For 10 point defects in crystals that contain lanthanum, the table reports the density of states near the Fermi level, outward shift of the neighbours and maximum shift of a host atom, computed at the PBEsol level in VASP.

```
crystal	crystal structure	defect	DOS within 0.4 eV of the Fermi level (states/eV per atom)	mean outward shift of neighbours (Å)	max. shift of a host atom (Å)
BaLaMg4	F-43m	La vacancy, cell of 23 atoms	0.9	0.043	0.13
LaScIr4	F-43m	Ir-on-Sc antisite, cell of 24 atoms	0.9	-0.013	0.21
La2ZnPtGe2	P-6m2	Pt vacancy, cell of 23 atoms	0.7	-0.015	0.02
LaCu2	P6/mmm	Cu vacancy, cell of 35 atoms	0.7	0.010	0.05
La3InN	Pm-3m	La vacancy, cell of 39 atoms	0.6	0.151	0.20
LaPd2Sb2	P4/nmm	Sb-on-Pd antisite (4-fold site), cell of 30 atoms	0.4	0.310	0.34
LaCuSb2	P4/nmm	La vacancy, cell of 31 atoms	0.4	-0.071	0.19
La3Al11	Immm	La vacancy (site 2 of 2), cell of 27 atoms	0.4	-0.038	0.10
LaIrSi3	I4mm	Ir-on-Si antisite (5-fold site), cell of 25 atoms	0.3	-0.007	0.05
La2BiSb	R-3m	Bi-on-Sb antisite, cell of 28 atoms	0.2	0.030	0.03
```

The values of the density of states near the Fermi level and of the maximum shift of a host atom appear unrelated across these crystals. Separating the 3 crystals that contain antimony from the others gives mean values of the density of states near the Fermi level of 0.3 states/eV per atom and 0.6 states/eV per atom, respectively.